## Calculated surface energy, density of states near the Fermi level and work function of films with (001) faces

The table lists the surface energy, density of states near the Fermi level and work function of 10 films with (001) faces, all calculated with PBEsol in Quantum ESPRESSO.

| crystal | crystal structure | film | surface energy (J/m²) | DOS within 0.2 eV of the Fermi level (states/eV per atom) | work function (eV) |
|---|---|---|---|---|---|
| La(001) | fcc | 5.1 Å | 0.86 | 2.5 | 2.874 |
| CaSi(001) | Cmcm | 13.5 Å | 0.88 | 0.3 | 3.306 |
| MoO2(001) | P4_2/mnm | 7.9 Å | 1.29 | 0.5 | 4.051 |
| MnAl12(001) | Im-3 | 3.7 Å | 1.30 | 0.5 | 4.094 |
| Al4Cu(001) | Immm | 7.0 Å | 1.04 | 0.4 | 4.095 |
| NiO(001) | rock salt | 6.1 Å | 0.63 | 0.9 | 4.295 |
| Co2Pd(001) | Immm | 11.9 Å | 2.83 | 1.1 | 4.365 |
| ReMo2(001) | Fmmm | 19.9 Å | 3.26 | 1.0 | 4.819 |
| Ni2Mo(001) | Immm | 3.8 Å | 3.04 | 2.1 | 5.221 |
| MnO2(001) | rutile | 5.7 Å | 1.69 | 0.4 | 5.615 |

Taken over the whole table, a higher surface energy is mostly found together with a larger work function. Compare NiO(001) and MoO2(001). Although the work function of NiO(001) is larger (4.295 eV against 4.051 eV), its surface energy (0.63 J/m²) is lower than the 1.29 J/m² of MoO2(001).

With a work function of 4.295 eV for NiO(001) and 4.365 eV for Co2Pd(001), the two are almost alike in this respect, while their surface energies of 0.63 J/m² and 2.83 J/m² differ clearly. The largest work function in the table belongs to MnO2(001) (5.615 eV), the smallest to La(001) (2.874 eV).